Calculated Fermi velocity and density of states near the Fermi level of crystals of three elements

I calculated the Fermi velocity and density of states near the Fermi level of 14 crystals of three elements with PBE, using CP2K 2026.2, and collect the results in the table below. All calculations start from structures that I relaxed previously with PBEsol. The mean atomic mass follows from the formula and does not depend on the calculations.

```json
[
  {"crystal": "LuZrHf2 (P-6m2)", "mean Fermi velocity (×10⁵ m/s)": 2.925, "DOS within 0.2 eV of the Fermi level (states/eV per atom)": 0.86, "mean atomic mass (u)": 156},
  {"crystal": "MnWSi2 (Amm2)", "mean Fermi velocity (×10⁵ m/s)": 2.576, "DOS within 0.2 eV of the Fermi level (states/eV per atom)": 0.65, "mean atomic mass (u)": 74},
  {"crystal": "Ti2NiSi (I-4m2)", "mean Fermi velocity (×10⁵ m/s)": 2.163, "DOS within 0.2 eV of the Fermi level (states/eV per atom)": 0.95, "mean atomic mass (u)": 46},
  {"crystal": "FeCoNi (Imm2)", "mean Fermi velocity (×10⁵ m/s)": 2.631, "DOS within 0.2 eV of the Fermi level (states/eV per atom)": 1.04, "mean atomic mass (u)": 58},
  {"crystal": "AlRu2W (Heusler)", "mean Fermi velocity (×10⁵ m/s)": 2.583, "DOS within 0.2 eV of the Fermi level (states/eV per atom)": 0.98, "mean atomic mass (u)": 103},
  {"crystal": "MgMnBi (half-Heusler)", "mean Fermi velocity (×10⁵ m/s)": 3.122, "DOS within 0.2 eV of the Fermi level (states/eV per atom)": 0.67, "mean atomic mass (u)": 96},
  {"crystal": "Pd2SiGe (P4/mmm)", "mean Fermi velocity (×10⁵ m/s)": 6.664, "DOS within 0.2 eV of the Fermi level (states/eV per atom)": 0.48, "mean atomic mass (u)": 78},
  {"crystal": "CuAuSn2 (P-3m1)", "mean Fermi velocity (×10⁵ m/s)": 11.339, "DOS within 0.2 eV of the Fermi level (states/eV per atom)": 0.32, "mean atomic mass (u)": 124},
  {"crystal": "ZrCoN2 (R-3m)", "mean Fermi velocity (×10⁵ m/s)": 2.844, "DOS within 0.2 eV of the Fermi level (states/eV per atom)": 0.57, "mean atomic mass (u)": 45},
  {"crystal": "AgAuPt2 (Pmm2)", "mean Fermi velocity (×10⁵ m/s)": 6.928, "DOS within 0.2 eV of the Fermi level (states/eV per atom)": 0.47, "mean atomic mass (u)": 174},
  {"crystal": "Al2NiCu (P4/mmm)", "mean Fermi velocity (×10⁵ m/s)": 8.772, "DOS within 0.2 eV of the Fermi level (states/eV per atom)": 0.23, "mean atomic mass (u)": 44},
  {"crystal": "TaWC (P3m1)", "mean Fermi velocity (×10⁵ m/s)": 6.823, "DOS within 0.2 eV of the Fermi level (states/eV per atom)": 0.32, "mean atomic mass (u)": 126},
  {"crystal": "ScTaPt2 (Amm2)", "mean Fermi velocity (×10⁵ m/s)": 3.342, "DOS within 0.2 eV of the Fermi level (states/eV per atom)": 0.62, "mean atomic mass (u)": 154},
  {"crystal": "Cu2AgAu (Pmm2)", "mean Fermi velocity (×10⁵ m/s)": 9.109, "DOS within 0.2 eV of the Fermi level (states/eV per atom)": 0.32, "mean atomic mass (u)": 108}
]
```

I observe a general tendency for the density of states near the Fermi level to be lower in crystals whose Fermi velocity is higher, with some exceptions. I find a departure from this tendency in LuZrHf2 and MnWSi2. The Fermi velocity is 2.925 ×10⁵ m/s for LuZrHf2 and 2.576 ×10⁵ m/s for MnWSi2, so it is higher for LuZrHf2, yet the density of states near the Fermi level of LuZrHf2, 0.86 states/eV per atom, is higher than the 0.65 states/eV per atom of MnWSi2. The 3 crystals that contain copper have a mean density of states near the Fermi level of 0.29 states/eV per atom, compared with 0.69 states/eV per atom for the remaining ones.